## Computed lattice parameter c and density for crystals of space group R3m that contain molybdenum

The table holds 6 crystals of space group R3m that contain molybdenum. It lists their lattice parameter c and density. The unnamed code was used to compute these with LDA. The mean atomic mass is a property of the formula. The calculations do not produce it.

```
crystal,mean atomic mass (u),c (Å),density (g/cm³)
ZrMoSiN,57,18.9231,6.944
Ti3Co7Mo3,65,24.7738,8.981
Nb3Co7Mo3,75,25.2035,10.074
Ta3Co7Mo3,96,25.2074,12.811
Co7W3Mo3,96,24.9951,13.289
Re3MoTe4S4,108,17.4722,8.663
```

- Ta3Co7Mo3 has the largest lattice parameter c in the table, at 25.2074 Å. Re3MoTe4S4 has the smallest, at 17.4722 Å.
- The lattice parameter c mostly grows with the density. A few crystals may break this pattern.
- Co7W3Mo3 and Nb3Co7Mo3 go against this tendency. Co7W3Mo3 has the higher density, 13.289 g/cm³ against 10.074 g/cm³. Yet its lattice parameter c is smaller, 24.9951 Å against 25.2035 Å.